The table below collects the layer spacing, work function and energy above the bulk for 12 sheets that contain vanadium. Every value comes from a PBE+D3(BJ) calculation carried out in VASP.

```
crystal,form,layer spacing (Å),work function (eV),energy above the bulk (J/m²)
VBrO,2 layers,8.3481,4.93,0.290
VSnSeS3,2 layers,5.6506,5.59,0.407
VSe2,4 layers,5.9951,5.01,0.612
VSbSe4,2 layers,5.6884,5.30,0.495
VMoS4,2 layers,5.9099,5.94,0.604
VCl3,2 layers,5.7976,5.85,0.243
TiVS4,2 layers,5.5937,5.61,0.613
VTe2,2 layers,6.5109,4.57,0.654
HfVS4,4 layers,5.6061,5.83,0.540
V2CO2,3 layers,6.2901,5.31,0.457
VClO,2 layers,7.8471,5.18,0.267
Hf2VSe6,2 layers,6.0309,5.43,0.502
```

In general, the layer spacing runs against the work function: where the work function is larger, the layer spacing is usually smaller. One departure from this trend is VMoS4: its work function of 5.94 eV is larger than that of VSnSeS3 (5.59 eV), yet its layer spacing, 5.9099 Å, is larger than the 5.6506 Å of VSnSeS3.

Of all entries, VBrO has the largest layer spacing, at 8.3481 Å, while TiVS4 has the smallest layer spacing, at 5.5937 Å. For the 3 crystals that contain oxygen, the mean layer spacing comes to 7.4951 Å, against 5.8648 Å for the other entries.